We calculated the effective hole mass, effective electron mass and band gap of 11 crystals of space group R3m with mBJ, using VASP 6.6.1. The values are collected below. The geometries used here were relaxed with PBE in a separate step. Only the mean atomic mass is not a calculated value. It is derived from the formula.

| crystal | hole mass (mₑ) | mean atomic mass (u) | electron mass (mₑ) | band gap (eV) |
|---|---|---|---|---|
| GaInN2 | 0.4 | 53.14 | 0.14 | 1.044 |
| HgPbTeSe | 0.9 | 153.59 | 0.14 | 0.741 |
| GaInP2 | 0.3 | 61.62 | 0.14 | 1.502 |
| Cd5SeS4 | 0.6 | 76.93 | 0.23 | 2.065 |
| MgZn2Cd2S5 | 0.7 | 54.02 | 0.29 | 3.017 |
| Zn5Cd2O7 | 1.2 | 47.41 | 0.33 | 1.633 |
| Al2AsP | 0.3 | 39.96 | 0.37 | 2.149 |
| Mg2Zn5O7 | 1.4 | 34.82 | 0.38 | 2.879 |
| Al3InP4 | 0.4 | 39.96 | 0.39 | 1.930 |
| Y2ScInN4 | 0.5 | 49.20 | 0.50 | 1.757 |
| Sc2AlGaN4 | 0.8 | 30.33 | 0.54 | 1.693 |

Sorting by effective electron mass roughly reverses the order by mean atomic mass: a larger effective electron mass mostly goes with a lower mean atomic mass. The tendency does not hold for Y2ScInN4 and Al2AsP. With an effective electron mass of 0.50 mₑ against 0.37 mₑ, Y2ScInN4 still has a mean atomic mass of 49.20 u, which is higher than the 39.96 u of Al2AsP. The mean effective electron mass is 0.43 mₑ for the 3 crystals that contain aluminium and 0.27 mₑ for all others.